For 9 crystals that contain magnesium the table gives effective electron mass, heat capacity at 300 K and entropy at 298 K. The numbers were calculated with PBEsol, run in Quantum ESPRESSO.

| crystal | electron mass (mₑ) | isobaric heat capacity at 300 K (J/(K·mol of atoms)) | entropy at 298 K (J/(K·mol of atoms)) |
|---|---|---|---|
| MgHgS2 (P-4m2) | 0.14 | 23 | 34.99 |
| Mg2HgS3 (P3m1) | 0.15 | 23 | 32.07 |
| KMgF3 (cubic perovskite) | 0.51 | 22 | 24.91 |
| MgZnF4 (I4_1md) | 0.49 | 21 | 22.19 |
| MgF2 (rutile) | 0.52 | 21 | 19.47 |
| MgZnO2 (P4/mmm) | 0.24 | 21 | 18.83 |
| MgO (wurtzite) | 0.34 | 18 | 15.27 |
| Mg4H5F3 (Imm2) | 0.52 | 15 | 14.00 |
| Mg2FeH6 (Fm-3m) | 0.87 | 12 | 10.00 |

On the whole, the crystals with a larger effective electron mass are the ones with a lower heat capacity at 300 K. KMgF3 breaks this: its effective electron mass is larger than that of MgZnO2, 0.51 mₑ against 0.24 mₑ, yet its heat capacity at 300 K is higher, 22 J/(K·mol of atoms) against 21 J/(K·mol of atoms). The effective electron mass spans from MgHgS2, at 0.14 mₑ, to Mg2FeH6, at 0.87 mₑ. With effective electron mass values of 0.51 mₑ and 0.52 mₑ, KMgF3 and Mg4H5F3 are close. Their heat capacities at 300 K, 22 J/(K·mol of atoms) and 15 J/(K·mol of atoms), are far apart.